### A table of crystals that contain antimony and their elastic constant C11, formation energy, bulk modulus and shear modulus

For a first look at crystals that contain antimony, the table shows the elastic constant C11, formation energy, bulk modulus and shear modulus of 16 of them, as calculated with PBE+D3(BJ) in CP2K 2026.2.

```
crystal            C11 (GPa)  formation energy (eV/atom)  bulk modulus (GPa)  shear modulus (GPa)
GaInSb2 (R3m)             78                      -0.065                44.2                   23
AlInSbAs (P3m1)           93                      -0.158                53.5                   27
Al2GaSb2As (P3m1)         99                      -0.153                56.3                   30
LiSbO2 (R-3m)            149                      -1.257                78.6                   28
AlInSbP (P3m1)           101                      -0.191                57.8                   29
InSb (wurtzite)           69                      -0.046                41.1                   19
BiSbTe3 (R3m)             80                      -0.186                39.8                   25
InBSbAs (R3m)            122                       0.251                69.4                   40
Al4Sb3As (P-43m)          87                      -0.145                57.3                   32
CdSnSbP (R3m)             84                       0.016                44.5                   18
Al2SbAs (P3m1)           110                      -0.219                60.5                   34
In4SbP3 (I-42m)           82                      -0.139                57.6                   27
Al5Sb3As2 (I-4m2)        113                      -0.204                60.2                   34
Cd2SbCl (R3m)             48                      -0.298                26.2                    4
GaIn2Sb3 (P3m1)           76                      -0.069                43.5                   22
InAlSb2 (I-42d)           71                      -0.081                48.0                   25
```

Of all the crystals in the table, LiSbO2 has the highest elastic constant C11, 149 GPa, and Cd2SbCl has the lowest, 48 GPa. As a general tendency, the elastic constant C11 is higher where the bulk modulus is higher. In4SbP3 and AlInSbAs go against this. With 57.6 GPa, In4SbP3 has the higher bulk modulus (for AlInSbAs it is 53.5 GPa), but the elastic constant C11 of In4SbP3, 82 GPa, is lower than that of AlInSbAs, 93 GPa.